Using PBEsol as implemented in the unnamed plane-wave code, the effective electron mass, formation energy, volume per atom and band gap of 11 crystals of 5 elements were calculated. The results are shown below.

```
crystal               electron mass (mₑ)  formation energy (eV/atom)  volume per atom (Å³)  band gap (eV)
BaSrHfTiO6 (P4/mmm)                  0.6                       −3.31                  13.1          2.417
BaSrZrTiO6 (P4/nmm)                  0.6                       −3.30                  13.2          2.412
BaSrZrTiO6 (F-43m)                   0.6                       −3.29                  13.2          2.415
AlGaInBP4 (Pm)                       0.5                       −0.22                  18.9          0.543
Sc2Al2Ga2InN7 (Imm2)                 0.5                       −0.87                  10.2          1.259
K2Ag4IBrCl4 (Pm)                     0.4                       −0.92                  29.0          1.937
BaSrZn2S2O2 (Amm2)                   0.4                       −1.85                  18.0          2.248
Zr2HfSnSe2O6 (Fmm2)                  0.4                       −2.45                  15.3          1.272
YScGaInN4 (R3m)                      0.3                       −0.91                  11.8          0.935
ZrSiGeSnO8 (Imm2)                    0.3                       −2.31                  10.6          1.972
Y2Cu2SeSO2 (Imma)                    0.3                       −2.06                  15.2          1.425
```

At 2.417 eV, the band gap of BaSrHfTiO6 is the largest listed here. The smallest value, 0.543 eV, is that of AlGaInBP4. Where the formation energy is higher, the band gap is mostly smaller. Not every pair follows the pattern. For BaSrZn2S2O2 and Zr2HfSnSe2O6, the formation energies are −1.85 eV/atom and −2.45 eV/atom, so BaSrZn2S2O2 has the higher formation energy, yet the band gaps are 2.248 eV and 1.272 eV, and the band gap of BaSrZn2S2O2 is the larger one.